Computed density of states near the Fermi level and net spin moment per atom for crystals of three elements

For 11 crystals of three elements, I ran r2SCAN+rVV10 calculations in VASP 6.6.1 and collected the density of states near the Fermi level and net spin moment per atom in the table below. These runs start from structures that had already been relaxed with PBEsol.

| crystal | DOS within 0.2 eV of the Fermi level (states/eV per atom) | net moment per atom (μB) |
|---|---|---|
| AlFe2B2 (Cmmm) | 0.17 | 0.6 |
| GdCoNi4 (Cmmm) | 0.70 | 1.7 |
| FeNi2O3 (P-3m1) | 0.44 | 1.3 |
| Fe5Co4Ni (P4/mmm) | 0.63 | 2.3 |
| Co5Si3Ge2 (P2/m) | 0.39 | 0.4 |
| MnPd2Sb (Heusler) | 0.33 | 1.1 |
| CrCuTe2 (P-4m2) | 0.45 | 0.7 |
| GdRu2Si2 (I4/mmm) | 0.47 | 1.4 |
| Fe2CoPt (Pmmm) | 0.80 | 2.0 |
| CrMoC2 (R-3m) | 0.41 | 0.5 |
| LuVO3 (Imma) | 0.37 | 0.4 |

There is a tendency for the net spin moment per atom to be larger where the density of states near the Fermi level is higher. An exception to this is CrMoC2 compared with MnPd2Sb. Its density of states near the Fermi level is higher (0.41 states/eV per atom against 0.33 states/eV per atom), and still its net spin moment per atom (0.5 μB) is smaller than that of MnPd2Sb (1.1 μB).